For 11 crystals of four elements, the volume per atom and minimum optical phonon frequency were calculated with MACE-MPA-0, using MACE, and are collected in the table below.

```
crystal	structure	volume per atom (Å³)	min. optical phonon at Γ (cm⁻¹)
TaNbV2Si4	Pmmm	14.4	-106
TiNb2WC4	P3m1	12.7	90
Al2Ga4SbP5	Cm	22.1	56
NbCoIrRu	Pmmm	14.1	108
In4CdAs4O	R3m	27.1	-46
AlB3Sb2N2	P3m1	13.1	-38
AlGaIn2P4	Pmm2	23.6	72
Ba2HfTiO6	P4mm	14.2	85
Ti2V3MoN6	P3m1	9.3	-50
Zr2SnPb3O9	Cmmm	14.6	-130
HfIn2CdO6	P-6m2	14.5	-170
```

No crystal in the table has a minimum optical phonon frequency above that of NbCoIrRu, which is 108 cm⁻¹, and none has one below that of HfIn2CdO6, which is -170 cm⁻¹. The minimum optical phonon frequency does not rise or fall with the volume per atom in any consistent manner here. When the table lists a phonon frequency below zero, that frequency is in fact imaginary, which tells us that the structure is not stable in this form.